Here 9 crystals of three elements are listed with formation energy, maximum atomic spin moment and volume per atom. These values were calculated in VASP with PBE+U. Unlike the other columns, the mean atomic mass follows directly from the formula.

\begin{tabular}{lrrrrr}
\hline
crystal & structure & formation energy (eV/atom) & max. spin moment of an atom (μB) & mean atomic mass (u) & volume per atom (Å³) \\
\hline
Ti3CoO7 & R-3 & -3.05 & 2.70 & 28.6 & 11.93 \\
RbVF6 & P4\_2/mcm & -3.02 & 0.00 & 31.3 & 18.39 \\
GdInO3 & P6\_3cm & -2.94 & 6.84 & 64.0 & 14.87 \\
Cs3Mn2F9 & P6\_3/mmc & -2.89 & 3.96 & 48.5 & 19.85 \\
Co6OF11 & Amm2 & -2.25 & 3.05 & 32.1 & 11.80 \\
BaGd2Te4 & Pnma & -1.79 & 6.89 & 137.5 & 36.88 \\
EuCu4P2 & P4\_2/mnm & -0.44 & 6.66 & 66.9 & 15.09 \\
GdOs2As2 & P4/nmm & -0.35 & 6.91 & 137.5 & 18.26 \\
Eu2Os12As7 & P-6 & 0.13 & 6.66 & 148.1 & 16.38 \\
\hline
\end{tabular}

The maximum atomic spin moment is largest for GdOs2As2 (6.91 μB). It is smallest for RbVF6 (0.00 μB). A higher mean atomic mass mostly goes with a larger maximum atomic spin moment. This is a tendency, not a strict rule. Compare Eu2Os12As7 with GdInO3. The mean atomic mass of Eu2Os12As7 is higher: 148.1 u against 64.0 u. The maximum atomic spin moment of Eu2Os12As7 is smaller: 6.66 μB against 6.84 μB.